Here we look at 10 crystals with the rock-salt structure. Their degree of spin polarisation near the Fermi level, Fermi velocity and net spin moment per atom were calculated with PBE, using FLEUR, and are collected in the table.

```
crystal,degree of spin polarisation (%),mean Fermi velocity (×10⁵ m/s),net moment per atom (μB)
MnTe,21.19,5.2,2.28
MnO,42.97,3.5,2.38
VO,58.41,3.1,0.88
CrC,53.14,2.5,0.69
TmSb,91.70,0.6,0.76
TmN,95.45,0.6,0.95
ErSb,94.83,0.4,1.33
ErAs,95.85,0.4,1.38
NdS,96.30,0.4,1.86
DyBi,96.72,0.3,2.40
```

Of the crystals in the table, DyBi has the largest net spin moment per atom, 2.40 μB, and CrC the smallest, 0.69 μB. For this set, the net spin moment per atom and the degree of spin polarisation near the Fermi level appear to be unrelated. The net spin moment per atom is 2.38 μB for MnO and 2.40 μB for DyBi, nearly the same. The degree of spin polarisation near the Fermi level, however, is 42.97 % for the first and 96.72 % for the second.